# Point defects in crystals that contain aluminium: maximum atomic spin moment and maximum gap near the Fermi level

The values below are calculated with PBE in VASP and cover the maximum atomic spin moment and maximum gap near the Fermi level of 7 point defects in crystals that contain aluminium.

| crystal | crystal structure | defect | max. spin moment of an atom (μB) | max. gap near the Fermi level (eV) |
|---|---|---|---|---|
| Al3As2P | Imm2 | P vacancy, cell of 29 atoms | 0.071 | 0.767 |
| Al2GaN3 | R3 | Al vacancy (site 1 of 2), cell of 47 atoms | 0.427 | 2.381 |
| Al2AsP | R3m | P vacancy, cell of 27 atoms | 0.049 | 0.945 |
| AlF3 | ReO3 type | Ti-doped, cell of 32 atoms | 0.900 | 4.899 |
| ZnAl2O4 | spinel | H interstitial, cell of 29 atoms | 0.283 | 1.150 |
| ScAlN2 | P3m1 | 11.1% Cd | 0.184 | 2.625 |
| AlGaO3 | R32 | 4.17% N | 0.503 | 2.419 |

In most cases, the crystal with the larger maximum gap near the Fermi level also has the larger maximum atomic spin moment. Compared with the Al vacancy in Al2GaN3, ScAlN2 with 11.1% Cd has a larger maximum gap near the Fermi level (2.625 eV against 2.381 eV) but a smaller maximum atomic spin moment (0.184 μB against 0.427 μB), contrary to the trend.